Calculated Young's modulus and mean nearest-neighbour distance are given for 8 crystals of space group P4/mmm that contain ruthenium. The calculations were done with PET-OMAD-S in UPET.

| crystal | Young's modulus (GPa) | mean nearest-neighbour distance (Å) |
|---|---|---|
| PtRu | 413.34 | 2.6990 |
| TaNbRu6 | 318.79 | 2.7210 |
| TiRu6Mo | 312.76 | 2.6807 |
| TiRu5W4 | 302.56 | 2.6772 |
| TiNbAl2Ru4 | 285.79 | 2.6252 |
| Ti2CuRu | 172.55 | 2.6311 |
| Ti2BeRu | 167.90 | 2.5986 |
| Ti2AlRu | 135.55 | 2.6655 |

At the top of the range in mean nearest-neighbour distance stands TaNbRu6, with 2.7210 Å. At the bottom stands Ti2BeRu, with 2.5986 Å. In most cases, a larger mean nearest-neighbour distance goes with a higher Young's modulus. Exceptions may occur. Against this tendency, the Young's modulus of Ti2AlRu (135.55 GPa) is lower than that of TiNbAl2Ru4 (285.79 GPa), although Ti2AlRu has a larger mean nearest-neighbour distance (2.6655 Å against 2.6252 Å).